What follows is a table of 9 crystals of space group I4/mmm that contain platinum. The density, elastic constant C44, density of states near the Fermi level and c-axis Drude plasma energy in it were calculated at the PBEsol level with the unnamed plane-wave code.

```
crystal  density (g/cm³)  C44 (GPa)  DOS within 0.2 eV of the Fermi level (states/eV per atom)  c-axis Drude plasma energy (eV)
Pt3Re             21.723     196.12                                                        0.7                            4.114
TaPt2             19.853     103.48                                                        0.4                            4.316
NbPt2             16.770      97.62                                                        0.5                            4.717
Cu2PtRh           13.649     108.04                                                        1.5                            4.927
Ta2PtRu           17.431     130.97                                                        0.7                            4.946
Ag3Pt             13.353      69.23                                                        0.3                            6.694
Cu2AgPt           13.173     101.62                                                        0.3                            7.104
PtRhIr2           20.036     216.51                                                        1.3                            8.520
PtRhRu2           15.090     237.33                                                        1.2                            8.962
```

The elastic constant C44 ranges from 69.23 GPa for Ag3Pt up to 237.33 GPa for PtRhRu2. There is a general tendency for the density of states near the Fermi level to be higher when the elastic constant C44 is higher, but it is a tendency, not a strict rule. Pt3Re and Cu2PtRh go against the trend. The elastic constant C44 is higher for Pt3Re (196.12 GPa versus 108.04 GPa), but the density of states near the Fermi level of Pt3Re (0.7 states/eV per atom) is lower than that of Cu2PtRh (1.5 states/eV per atom). Averaged over the 3 crystals that contain rhodium, the elastic constant C44 comes to 187.29 GPa, compared with 116.51 GPa for the remaining ones.